### Calculated band gap, effective hole mass and effective electron mass for crystals that contain scandium

This table reports the band gap, effective hole mass and effective electron mass of 10 crystals that contain scandium, calculated with WC using FLEUR. All crystal structures were relaxed beforehand with PBEsol. No calculation is involved in the mean atomic mass, which follows from the composition given by the formula. Compared with measurement, band gaps from WC are usually too small. Whether each of these crystals can actually be made is not shown by such calculations. Some are known only on paper.

| crystal | band gap (eV) | hole mass (mₑ) | electron mass (mₑ) | mean atomic mass (u) |
|---|---|---|---|---|
| LuSc2InN4 (P2/m) | 0.63 | 0.35 | 0.240 | 54 |
| YSc2InN4 (P2/m) | 0.71 | 0.40 | 0.271 | 44 |
| Sc2AlGaN4 (Pmmm) | 0.49 | 0.29 | 0.265 | 30 |
| Sc2GaN3 (P-3m1) | 0.73 | 0.68 | 0.384 | 34 |
| YScAl2N4 (R-3m) | 0.49 | 0.45 | 0.329 | 30 |
| Sc2AlN3 (P-3m1) | 0.31 | 0.44 | 0.295 | 26 |
| Sc2GaInO6 (P-3m1) | 2.12 | 0.68 | 0.286 | 37 |
| Sc2GaN3 (Immm) | 0.80 | 0.44 | 0.367 | 34 |
| Sc3Ga2N5 (R-3m) | 0.88 | 0.64 | 0.441 | 34 |
| LaScO3 (P2/m) | 2.76 | 1.57 | 1.291 | 46 |

Across the table, the band gap ranges from 0.31 eV for Sc2AlN3 to 2.76 eV for LaScO3. There is a general tendency for the band gap to be larger where the effective hole mass is larger. An exception is YScAl2N4: its effective hole mass (0.45 mₑ) is larger than that of YSc2InN4 (0.40 mₑ), yet its band gap, 0.49 eV, is smaller than that of YSc2InN4 (0.71 eV). Splitting the table into the 3 crystals that contain aluminium and the rest gives mean values of band gap of 0.43 eV and 1.23 eV, respectively.